For 11 crystals of space group Imma that contain indium, I calculated band gap and volume per atom with PBEsol in the unnamed plane-wave code, and the table collects them.

<table>
<tr><th>crystal</th><th>band gap (eV)</th><th>volume per atom (Å³)</th></tr>
<tr><td>LaIn2</td><td>0.00</td><td>27.27</td></tr>
<tr><td>GaInCdO4</td><td>1.13</td><td>12.59</td></tr>
<tr><td>InGaZnO4</td><td>1.62</td><td>11.52</td></tr>
<tr><td>ScInN2</td><td>0.72</td><td>11.88</td></tr>
<tr><td>MgGaInO4</td><td>2.21</td><td>11.62</td></tr>
<tr><td>InSn</td><td>0.00</td><td>26.00</td></tr>
<tr><td>InRuPb</td><td>0.00</td><td>22.13</td></tr>
<tr><td>ZnAlInO4</td><td>2.13</td><td>11.07</td></tr>
<tr><td>LiInTe2</td><td>0.00</td><td>26.18</td></tr>
<tr><td>InAg</td><td>0.00</td><td>20.18</td></tr>
<tr><td>BaIn2</td><td>0.00</td><td>31.15</td></tr>
</table>

Mostly, the crystals with a larger volume per atom show a smaller band gap. Compare GaInCdO4 with ScInN2: GaInCdO4 has the larger volume per atom, 12.59 Å³ against 11.88 Å³, while its band gap of 1.13 eV is larger than the 0.72 eV of ScInN2. With PBEsol, calculated band gaps usually come out below the measured ones. These results say nothing about whether all the crystals can be made, and some of them exist only on paper.